## Mean nearest-neighbour distance and band gap in crystals of space group Ima2

For 8 crystals of space group Ima2, mean nearest-neighbour distance and band gap were calculated with PBE, using GPAW. The results are collected below. Measured band gaps are usually larger than those calculated with PBE.

| crystal | mean nearest-neighbour distance (Å) | band gap (eV) |
|---|---|---|
| HgSnTeSe | 2.864 | 0.00 |
| HgCdTe2 | 2.862 | 0.00 |
| CsNaGeAs2 | 2.793 | 0.77 |
| KNaGeAs2 | 2.792 | 0.69 |
| RbNaGeAs2 | 2.782 | 0.73 |
| KNaSiAs2 | 2.745 | 0.87 |
| Sn2SeS3 | 2.621 | 0.83 |
| GaAlAs2 | 2.486 | 0.75 |

No crystal in the table exceeds the mean nearest-neighbour distance of HgSnTeSe, 2.864 Å, and none falls below that of GaAlAs2, 2.486 Å. A larger mean nearest-neighbour distance tends to come with a smaller band gap. The trend does not always hold. CsNaGeAs2 has a larger mean nearest-neighbour distance than RbNaGeAs2 (2.793 Å against 2.782 Å), yet its band gap is larger: 0.77 eV compared with 0.73 eV. KNaSiAs2 and GaAlAs2 also run against the trend. The mean nearest-neighbour distance of KNaSiAs2 is larger (2.745 Å against 2.486 Å), but the band gap of KNaSiAs2, 0.87 eV, is larger than the 0.75 eV found for GaAlAs2. The values KNaGeAs2 2.792 Å, RbNaGeAs2 2.782 Å, CsNaGeAs2 2.793 Å show that the mean nearest-neighbour distance is not monotonic down the group.